### Calculated distance to the site's neighbours and density of states near the Fermi level of point defects in crystals that contain sulfur

The following table contains calculated distance to the site's neighbours and density of states near the Fermi level for 11 point defects in crystals that contain sulfur. The calculations were done with rev-vdW-DF2 in VASP 6.6.1.

| crystal | crystal structure | defect | mean distance to neighbours (Å) | DOS within 0.4 eV of the Fermi level (states/eV per atom) |
|---|---|---|---|---|
| Ta2CuS4 | P3m1 | N-doped, cell of 28 atoms | 1.93 | 0.42 |
| VWSe2S2 | P3m1 | N-doped, cell of 24 atoms | 2.01 | 0.37 |
| TaMo3S8 | P-6m2 | 4.17% N | 2.03 | 0.19 |
| HfWSe2S2 | P3m1 | Cr-doped, cell of 24 atoms | 2.46 | 0.21 |
| VS2 | P6_3/mmc | Sc-doped, cell of 24 atoms | 2.49 | 0.60 |
| FeS | P4/nmm | 25% Sb | 2.52 | 0.85 |
| VSnSe2S2 | P-3m1 | Sb-doped, cell of 24 atoms | 2.61 | 0.48 |
| Pd2Se3S | P2_1 | I-doped, cell of 24 atoms | 2.73 | 0.36 |
| SnPbSeS | P3m1 | As-doped, cell of 36 atoms | 2.81 | 0.13 |
| TaWSeS3 | P3m1 | 16.7% Sb | 3.00 | 0.31 |
| HfMoTe2S2 | P-6m2 | 12.5% Bi | 3.26 | 0.47 |

I could not identify a clear trend linking the distances to the site's neighbours to the densities of states near the Fermi level in this set. In this set, the density of states near the Fermi level is highest for FeS with 25% Sb and lowest for As-doped SnPbSeS.

Averaged over the 6 crystals that contain selenium, the density of states near the Fermi level is 0.31 states/eV per atom. For the remaining crystals, the mean is 0.51 states/eV per atom. Cr-doped HfWSe2S2 and Sc-doped VS2 have nearly the same distance to the site's neighbours (2.46 Å and 2.49 Å), but clearly different densities of states near the Fermi level (0.21 states/eV per atom and 0.60 states/eV per atom).